Calculations with LAK in VASP 6.6.1 give the change in volume per atom, distance to the site's neighbours and maximum gap near the Fermi level shown here. The set holds 7 point defects in crystals that contain cadmium.

| crystal | crystal structure | defect | change in volume (%) | mean distance to neighbours (Å) | max. gap near the Fermi level (eV) |
|---|---|---|---|---|---|
| In2CdO4 | spinel | 25% Mg | −3.779 | 2.1314 | 1.887 |
| CdTe | wurtzite | 25% Mn, +1.6% biaxial strain in the (0001) plane | −1.686 | 2.8085 | 1.087 |
| Cd4Se3S | P-43m | Br-doped, cell of 32 atoms | 2.799 | 2.9688 | 1.280 |
| CdS | zinc blende | 12.5% I | 7.650 | 3.0060 | 1.564 |
| Mg3Zn2CdO6 | P3m1 | 16.7% N | 0.587 | 2.1555 | 0.973 |
| ZnCdO2 | P3m1 | Ga-doped, cell of 36 atoms | −1.891 | 1.8832 | 0.291 |
| ZnCd2SeS2 | Imm2 | 25% In | 3.103 | 2.6447 | 1.235 |

As a rule, a larger change in volume per atom goes with a larger distance to the site's neighbours. Some crystals may not follow it. Take Mg3Zn2CdO6 with 16.7% N and CdTe with 25% Mn. Mg3Zn2CdO6 with 16.7% N has the larger change in volume per atom, 0.587 % against −1.686 %. But its distance to the site's neighbours is smaller, 2.1555 Å against 2.8085 Å. The largest change in volume per atom belongs to CdS with 12.5% I (7.650 %). The smallest change in volume per atom belongs to In2CdO4 with 25% Mg (−3.779 %). Of the crystals listed, 3 contain sulfur. On average their change in volume per atom is 4.517 %, against −1.692 % for the rest.